**Computed distance to the site's neighbours, maximum gap near the Fermi level and change in volume per atom for point defects in crystals that contain aluminium**

For 11 point defects in crystals that contain aluminium, we calculated the distance to the site's neighbours, maximum gap near the Fermi level and change in volume per atom with PBEsol, using VASP. The results are collected in the table below.

| crystal | crystal structure | defect | mean distance to neighbours (Å) | max. gap near the Fermi level (eV) | change in volume (%) |
|---|---|---|---|---|---|
| Al2InAs3 | C222 | P-doped, cell of 24 atoms | 2.44 | 1.114 | -0.94 |
| Sc2Al2InN5 | C2/m | S-doped, cell of 30 atoms | 2.42 | 1.685 | 4.07 |
| Sc3Al2N5 | C2/m | Si-doped, cell of 30 atoms | 2.39 | 0.367 | 6.05 |
| Al3BAs2P2 | P3m1 | Si-doped, cell of 32 atoms | 2.27 | 0.244 | 2.51 |
| ScAl7N8 | Cm | 14.3% Hg | 2.23 | 1.999 | 6.41 |
| Al2InN3 | P3m1 | 6.25% Pb | 2.20 | 0.377 | 2.64 |
| ScAlO3 | R32 | Zn-doped, cell of 40 atoms | 2.10 | 4.220 | 1.27 |
| Sc2AlInO6 | R3 | Ti-doped, cell of 40 atoms | 2.06 | 3.698 | -0.46 |
| Ga3AlN4 | Cm | 16.7% Zn | 1.98 | 1.964 | 0.42 |
| AlN | wurtzite | 12.5% O | 1.94 | 3.375 | 1.76 |
| KAlSiO4 | P31c | Ge-doped, cell of 42 atoms | 1.74 | 4.339 | 1.05 |

The values of the distance to the site's neighbours span a range between Ge-doped KAlSiO4, at 1.74 Å, and P-doped Al2InAs3, at 2.44 Å. In general, the maximum gap near the Fermi level is smaller where the distance to the site's neighbours is larger, with some exceptions. An example that departs from the trend is P-doped Al2InAs3. Its distance to the site's neighbours of 2.44 Å lies above the 2.27 Å of Si-doped Al3BAs2P2, yet its maximum gap near the Fermi level is larger: 1.114 eV against 0.244 eV. Averaged over the 3 crystals that contain oxygen, the distance to the site's neighbours is 1.97 Å. For the remaining crystals, the average is 2.23 Å.